**Computed densities for a set of crystals of space group C222**

Listed here are 11 crystals of space group C222 together with their densities, as calculated in VASP 6.6.1 at the PBE level. The mean atomic mass given for each crystal follows from its formula alone.

| crystal | mean atomic mass (u) | density (g/cm³) |
|---|---|---|
| LiF | 12.97 | 2.3 |
| ZrSi2O6 | 27.04 | 2.6 |
| MoSi7 | 36.57 | 3.9 |
| ZrTi3Si8 | 38.29 | 4.3 |
| Hf2SiO6 | 53.45 | 4.3 |
| Ga2S | 57.17 | 4.5 |
| TiTa3Si8 | 67.95 | 7.7 |
| ZrTi3Ge8 | 67.99 | 6.7 |
| Ti3MoGe8 | 68.38 | 7.1 |
| Ta2H | 120.97 | 15.4 |
| Sn2Bi2O | 134.28 | 7.8 |

In terms of density, Ta2H comes top with 15.4 g/cm³ and LiF bottom with 2.3 g/cm³. The density and the mean atomic mass tend to go up and down together across the table. ZrTi3Ge8 and TiTa3Si8 run against this trend. The mean atomic mass of ZrTi3Ge8 is higher (67.99 u versus 67.95 u), while its density is lower (6.7 g/cm³ versus 7.7 g/cm³). More room per atom, 16.79 Å³ against 14.57 Å³, explains why ZrTi3Ge8 is less dense than TiTa3Si8 although its atoms are heavier. Density being mean atomic mass divided by volume per atom, the volume wins out here.